# Table of calculated band gap and formation energy for crystals that contain gallium

The table lists the calculated band gap and formation energy of 15 crystals that contain gallium. All values were obtained with r2SCAN in VASP.

| crystal | band gap (eV) | formation energy (eV/atom) |
|---|---|---|
| GaP (NiAs type) | 0.0 | 0.02 |
| Ga4B2Sb3N3 (Cm) | 0.0 | 0.06 |
| Ga4As2PN (I-4) | 0.8 | -0.41 |
| GaB3Sb2AsP (Pm) | 0.0 | 0.18 |
| Y6ScGaN8 (P2/m) | 0.8 | -1.75 |
| Ga2InAs3 (Cm) | 0.4 | -0.42 |
| Nb3Ga (Pm-3n) | 0.0 | -0.24 |
| ScGaCu2O4 (Imm2) | 1.7 | -2.04 |
| GaInCu2O4 (P-3m1) | 0.8 | -1.39 |
| AlGa4Sb4N (R3m) | 0.0 | -0.04 |
| Ga2Ag9Sn (P-3m1) | 0.0 | 0.04 |
| GaIn2SbAs2 (Cm) | 0.0 | -0.32 |
| GaAgO2 (P3m1) | 1.0 | -1.39 |
| GaIn6SbAs6 (R3m) | 0.0 | -0.37 |
| AlGaW2B2 (C2/m) | 0.0 | -0.23 |

The highest formation energy in the table is found for GaB3Sb2AsP, at 0.18 eV/atom, and the lowest for ScGaCu2O4, at -2.04 eV/atom. In general, a larger band gap is accompanied by a lower formation energy. An exception to this trend is GaAgO2: its band gap is larger than that of Y6ScGaN8 (1.0 eV vs 0.8 eV), yet its formation energy is higher (-1.39 eV/atom vs -1.75 eV/atom). The 3 crystals that contain oxygen have a mean formation energy of -1.61 eV/atom, whereas the mean for the remaining crystals is -0.29 eV/atom.